### Reading a table of band gaps for crystals with the wurtzite structure

We calculated the band gaps of 6 crystals with the wurtzite structure with revPBE, running the calculations in ABINIT. The table gathers the results. The structures used here were relaxed beforehand with PBE, another method. The mean atomic mass was not calculated in the usual sense. You can get it from the formula alone.

```
crystal  band gap (eV)  mean atomic mass (u)
SiC                2.4                  20.0
AlN                4.1                  20.5
GaN                1.8                  41.9
BAs                1.2                  42.9
InN                0.0                  64.4
SnC                0.8                  65.4
```

A crystal with a higher mean atomic mass will, more often than not, have a smaller band gap. The trend breaks for AlN and SiC: AlN has a higher mean atomic mass (20.5 u, against 20.0 u for SiC), but the band gap of AlN is larger, at 4.1 eV against 2.4 eV. In AlN 4.1 eV, GaN 1.8 eV, InN 0.0 eV, a single element is replaced by the next one down its group each time, and the band gap goes down with each replacement. Start by finding the ends of the range. AlN has the largest band gap in the table, 4.1 eV, and InN has the smallest band gap, 0.0 eV. As a rule, band gaps from revPBE come out smaller than the measured ones.